Computed surface energy and mean nearest-neighbour distance of films with (110) faces that contain tin

Calculated surface energy and mean nearest-neighbour distance of 8 films with (110) faces that contain tin are collected in the table. All values were obtained with MACE-MPA-0+D3(BJ) in MACE.

```
crystal      crystal structure    film  surface energy (J/m²)  mean nearest-neighbour distance (Å)
SnSiO4(110)             C222_1   5.1 Å                    0.4                                1.718
ZrSnS4(110)               Imma  10.2 Å                    0.6                                2.496
HfSnO4(110)           I4_1/amd   9.6 Å                    1.1                                1.998
GeSnO4(110)             I4_1md   9.2 Å                    1.3                                1.905
SnO2(110)               rutile  13.5 Å                    1.4                                2.042
ScAuSn(110)       half-Heusler  11.5 Å                    1.5                                2.771
ZrPdSn(110)       half-Heusler  11.2 Å                    1.9                                2.714
TiNiSn(110)       half-Heusler   6.2 Å                    2.1                                2.507
```

A higher surface energy is, in most cases, accompanied by a larger mean nearest-neighbour distance. Compared with ZrSnS4(110), GeSnO4(110) has a higher surface energy (1.3 J/m² against 0.6 J/m²) but a smaller mean nearest-neighbour distance (1.905 Å against 2.496 Å), contrary to the trend. Values of the surface energy lie between 0.4 J/m², for SnSiO4(110), and 2.1 J/m², for TiNiSn(110).